The following table holds calculated maximum gap near the Fermi level and maximum atomic spin moment for 9 point defects in crystals that contain magnesium. We run all calculations with PBE0 in VASP. We relax the crystal structures with PBEsol before these calculations.

```
crystal       crystal structure                                                                  defect  max. gap near the Fermi level (eV)  max. spin moment of an atom (μB)
Mg2ZnO3                   P-3m1    Zn vacancy, +3% biaxial strain in the (0001) plane, cell of 23 atoms                                4.03                              0.22
Mg8SeS7                    P3m1                                                                 4.76% P                                3.06                              0.32
MgZnO2                     R-3m  Mg vacancy, +2.4% biaxial strain in the (0001) plane, cell of 27 atoms                                3.81                              0.20
MgAg6Cl8                  Fm-3m                                            Ag vacancy, cell of 29 atoms                                2.85                              0.10
MgZnCd2Te3Se                 P1                              Cd vacancy (site 1 of 2), cell of 31 atoms                                1.56                              0.28
Mg3Al2O6                    R3m                                              Sb-doped, cell of 44 atoms                                1.96                              0.24
Mg5CdO6                    C2/m                              Mg vacancy (site 2 of 3), cell of 23 atoms                                3.82                              0.24
Mg5SeS4                   I-4m2                                                                 12.5% P                                2.90                              0.34
MgAl2C2                   P-3m1                                              Sn-doped, cell of 30 atoms                                2.19                              0.11
```

We find no clear link between maximum gap near the Fermi level and maximum atomic spin moment in these data. For maximum atomic spin moment, the values run between 0.10 μB for the Ag vacancy in MgAg6Cl8 and 0.34 μB for Mg5SeS4 with 12.5% P.